The elastic constant C12, elastic constant C13, elastic constant C33 and formation energy of 7 crystals of space group P4/mmm that contain arsenic were calculated with PBEsol in GPAW and are listed below.

| crystal | C12 (GPa) | C13 (GPa) | C33 (GPa) | formation energy (eV/atom) |
|---|---|---|---|---|
| Li6BiAs | -12 | 26.7 | 50.6 | -0.6091 |
| ScAlAs2 | 74 | 39.8 | 169.6 | -0.7435 |
| CaYAsS | 63 | 23.1 | 162.7 | -1.8524 |
| RbMg4As2P | 15 | 9.3 | 41.7 | -0.6351 |
| KMg4As2P | 14 | 8.1 | 42.8 | -0.6222 |
| CsMg4As2P | 15 | 11.1 | 42.0 | -0.6567 |
| YAlAs2 | 67 | 31.9 | 158.9 | -0.7361 |

The formation energy is highest for Li6BiAs (-0.6091 eV/atom) and lowest for CaYAsS (-1.8524 eV/atom). In most cases, the crystal with the higher elastic constant C12 has the lower formation energy. An exception: the elastic constant C12 of ScAlAs2 is higher than that of CaYAsS (74 GPa against 63 GPa), but its formation energy is higher (-0.7435 eV/atom against -1.8524 eV/atom). Down the group, the formation energy falls throughout: KMg4As2P -0.6222 eV/atom, RbMg4As2P -0.6351 eV/atom, CsMg4As2P -0.6567 eV/atom.